### The effective electron mass, layer spacing, band gap and energy above the bulk of sheets that contain sulfur from calculation

The effective electron mass, layer spacing, band gap and energy above the bulk reported here for 8 sheets that contain sulfur are calculated values. I obtained them with r2SCAN+D3(BJ), as implemented in VASP, and list them in the table.

```
crystal       form  electron mass (mₑ)  layer spacing (Å)  band gap (eV)  energy above the bulk (J/m²)
W3MoS8    2 layers                0.36               6.22          1.411                          0.47
WMoTe2S2  3 layers                0.47               6.90          1.141                          0.42
HfS2      3 layers                0.47               5.88          1.560                          0.35
TiSn2S6   2 layers                1.04               5.90          0.847                          0.32
Hf2SnS6   2 layers                0.46               5.95          1.365                          0.32
SiS2      4 layers                0.27               5.54          1.954                          0.31
Ga4SeS3   3 layers                0.24               7.82          2.120                          0.28
In2SeS    4 layers                0.19               8.23          1.305                          0.26
```

I observe a general tendency for the energy above the bulk to be higher in crystals whose effective electron mass is larger, with some exceptions. The trend breaks down for TiSn2S6 relative to W3MoS8. Its effective electron mass is larger, at 1.04 mₑ against 0.36 mₑ, but its energy above the bulk is lower, at 0.32 J/m² against 0.47 J/m².